### Table of maximum zone-centre phonon frequency without LO shift, Poisson's ratio and density, crystals of space group Cm

Calculated values of maximum zone-centre phonon frequency without LO shift, Poisson's ratio and density for 17 crystals of space group Cm follow. Method: SevenNet-0+D3(BJ). Program: SevenNet 0.13.0.

```
crystal,"max. phonon at Γ, no LO shift (cm⁻¹)",Poisson's ratio,density (g/cm³)
MnZnCd2Te4,185.96,0.4004,5.595
Zn3CdO4,525.26,0.3909,5.862
W4Te3Se5,275.45,0.3711,9.475
La2SiGeO7,939.34,0.3693,4.839
BiSbTe3,156.78,0.3655,7.304
Zn5HgSe2S4,286.87,0.3495,5.238
Si3Ge3As2P4,454.12,0.3489,3.789
WMoTe4,225.60,0.3422,8.978
In6Se5S,262.93,0.3402,5.293
Sc2Sb2Te3Se3,226.36,0.3339,5.761
Sc2SiGeO7,1054.50,0.3226,3.774
Al4SbAs3,328.00,0.3225,3.915
Ga5InTe6,235.89,0.3204,5.601
Sc2TiSiO7,966.38,0.3204,3.397
Ga4SeS3,323.73,0.3020,4.202
ZrHf2Se4S2,294.94,0.2587,6.580
Ge4SN4O,835.20,0.2060,4.530
```

In most cases, the maximum zone-centre phonon frequency without LO shift is lower where the density is higher. One case against the trend: for Zn3CdO4 the density is 5.862 g/cm³ and the maximum zone-centre phonon frequency without LO shift is 525.26 cm⁻¹, for Zn5HgSe2S4 the density is 5.238 g/cm³ and the maximum zone-centre phonon frequency without LO shift is 286.87 cm⁻¹. The higher density here comes with the higher maximum zone-centre phonon frequency without LO shift. For Si3Ge3As2P4 and Sc2SiGeO7 the density agrees closely (3.789 g/cm³, 3.774 g/cm³), while the maximum zone-centre phonon frequency without LO shift differs clearly (454.12 cm⁻¹, 1054.50 cm⁻¹).